Table of transverse speed of sound, shear modulus and Poisson's ratio: crystals of space group P4/nmm

Listed here are the transverse speed of sound, shear modulus and Poisson's ratio of 13 crystals of space group P4/nmm, as obtained from PET-OMat-S calculations run in UPET 0.3.1. The mean atomic mass is given by the formula of each crystal and was not computed.

```
crystal  transverse speed of sound (km/s)  shear modulus (GPa)  Poisson's ratio  mean atomic mass (u)
TaNb                                1.104                15.15           0.4584                136.93
KMgAs                               2.523                17.70           0.2228                 46.11
NaMnAs                              2.455                27.38           0.2173                 50.95
LaClO                               2.443                31.68           0.2975                 63.45
Nb2Cu3                              2.128                39.10           0.3804                 75.29
GdNiSi                              2.467                45.43           0.2767                 81.34
MoO3                                3.867                61.23           0.2067                 35.99
ZrNiGe2                             2.878                62.09           0.2713                 73.79
CoCu                                2.761                68.38           0.3152                 61.24
TaSeN                               2.551                69.64           0.3174                 91.31
ZrTiAl6                             4.445                74.25           0.2071                 37.62
SmCoPF                              3.202                76.02           0.2516                 64.82
ZrSiS                               4.331                91.76           0.2138                 50.46
```

No crystal in the table exceeds the transverse speed of sound of ZrTiAl6, which is 4.445 km/s, and none falls below that of TaNb, which is 1.104 km/s. As a rule, the shear modulus is higher where the transverse speed of sound is higher, though the rule is not strict. The tendency does not hold for KMgAs and Nb2Cu3. With 2.523 km/s against 2.128 km/s, KMgAs has the higher transverse speed of sound, but with 17.70 GPa against 39.10 GPa, its shear modulus is lower. Averaged over the 3 crystals that contain zirconium, the transverse speed of sound is 3.885 km/s. The remaining crystals give a mean of 2.550 km/s.